**Calculated density, mean nearest-neighbour distance, minimum optical phonon frequency and formation energy for crystals that contain bismuth**

The table lists density, mean nearest-neighbour distance, minimum optical phonon frequency and formation energy for 8 crystals that contain bismuth. All values were calculated with PBEsol in GPAW.

\begin{tabular}{lrrrr}
\hline
crystal & density (g/cm³) & mean nearest-neighbour distance (Å) & min. optical phonon at Γ (cm⁻¹) & formation energy (eV/atom) \\
\hline
Na6BiP (P-6m2) & 2.92 & 2.948 & 53.29 & -0.34 \\
K2CuBiCl6 (Fm-3m) & 3.47 & 2.700 & -58.98 & -1.30 \\
Li2ScBiS4 (C2/m) & 4.28 & 2.621 & 78.17 & -1.30 \\
Cs2LiBiBr6 (P4/mmm) & 4.45 & 2.958 & -34.29 & -1.44 \\
AgBi2S3Br (P2\_1/m) & 7.15 & 2.716 & 26.73 & -0.43 \\
Ba2BiPO6 (Fm-3m) & 7.52 & 2.039 & 114.90 & -2.21 \\
Li2AuBi (F-43m) & 9.25 & 2.904 & 80.56 & -0.47 \\
LuNiBi (half-Heusler) & 11.73 & 2.730 & 134.28 & -0.67 \\
\hline
\end{tabular}

As a rule, where the minimum optical phonon frequency is higher, the density is higher too. The tendency does not always hold. For Na6BiP, the minimum optical phonon frequency is higher than for Cs2LiBiBr6 (53.29 cm⁻¹ against −34.29 cm⁻¹), and still its density is lower (2.92 g/cm³ against 4.45 g/cm³). 134.28 cm⁻¹ for LuNiBi is the highest minimum optical phonon frequency listed. The lowest is −58.98 cm⁻¹, for K2CuBiCl6.

In this table, a negative frequency marks an imaginary mode. Such a mode means that the structure is not stable in this form. Some of these crystals exist only on paper. Calculations like these cannot tell which of them can be made.